### Calculated maximum gap near the Fermi level and maximum atomic spin moment for point defects in crystals that contain indium

The table lists maximum gap near the Fermi level and maximum atomic spin moment for 7 point defects in crystals that contain indium, calculated with AM05 in VASP. Before these calculations, all structures were relaxed with r2SCAN.

```
crystal   crystal structure                        defect  max. gap near the Fermi level (eV)  max. spin moment of an atom (μB)
InAgO2                 R-3m    Hg-doped, cell of 28 atoms                               0.219                               0.1
YGa2InN4                I-4    Ca-doped, cell of 32 atoms                               1.112                               0.2
YScInN3                  Cm     C-doped, cell of 24 atoms                               0.582                               0.2
In2Si2O7               C2/m    Pb-doped, cell of 33 atoms                               2.110                               0.2
In2Ge2O7              Fd-3m     B-doped, cell of 44 atoms                               0.960                               0.3
MgIn2O4              spinel  Mg vacancy, cell of 27 atoms                               1.952                               0.4
ScInO3                  R-3  In vacancy, cell of 39 atoms                               2.986                               0.5
```

On the whole, maximum atomic spin moment and maximum gap near the Fermi level rise together in this table: where the maximum atomic spin moment is larger, the maximum gap near the Fermi level is mostly larger too. A departure from this pattern is seen for B-doped In2Ge2O7 and Pb-doped In2Si2O7. Their maximum atomic spin moments are 0.3 μB and 0.2 μB, so B-doped In2Ge2O7 has the larger maximum atomic spin moment, but the maximum gaps near the Fermi level are 0.960 eV and 2.110 eV, so the maximum gap near the Fermi level of B-doped In2Ge2O7 is smaller. In maximum gap near the Fermi level, the table spans from Hg-doped InAgO2, at 0.219 eV, up to the In vacancy in ScInO3, at 2.986 eV.